**Exercise on crystals that contain tantalum: net spin moment per atom, density and mean nearest-neighbour distance**

We start from 8 crystals that contain tantalum. For each of them the table gives the net spin moment per atom, density and mean nearest-neighbour distance, calculated at the r2SCAN level with VASP 6.6.1.

<table>
<tr><th>crystal</th><th>structure</th><th>net moment per atom (μB)</th><th>density (g/cm³)</th><th>mean nearest-neighbour distance (Å)</th></tr>
<tr><td>TaFe3</td><td>Fm-3m</td><td>1.44</td><td>11.19</td><td>2.5612</td></tr>
<tr><td>TaFeO4</td><td>Cmcm</td><td>0.83</td><td>6.41</td><td>1.8686</td></tr>
<tr><td>TaFeO4</td><td>Cmm2</td><td>0.83</td><td>7.45</td><td>1.9579</td></tr>
<tr><td>TaCrWN3</td><td>P3m1</td><td>0.35</td><td>12.51</td><td>2.1211</td></tr>
<tr><td>TaVO4</td><td>P-4m2</td><td>0.33</td><td>8.20</td><td>1.9895</td></tr>
<tr><td>HfTaRu2O8</td><td>C2/m</td><td>0.25</td><td>8.35</td><td>2.0038</td></tr>
<tr><td>Ti2Ta2Cu5Ag</td><td>P4mm</td><td>0.09</td><td>10.07</td><td>2.6310</td></tr>
<tr><td>Hf2TiTaO8</td><td>P2</td><td>0.08</td><td>7.46</td><td>2.0004</td></tr>
</table>

No crystal in the table exceeds Ti2Ta2Cu5Ag in mean nearest-neighbour distance (2.6310 Å), and none falls below TaFeO4 (Cmcm) (1.8686 Å). Crystals with a higher density mostly have a larger mean nearest-neighbour distance as well, although this is a tendency rather than a strict rule. A counterexample is found in TaCrWN3 and Ti2Ta2Cu5Ag: 12.51 g/cm³ against 10.07 g/cm³ in density, so TaCrWN3 has the higher density, but 2.1211 Å against 2.6310 Å in mean nearest-neighbour distance, so its mean nearest-neighbour distance is smaller.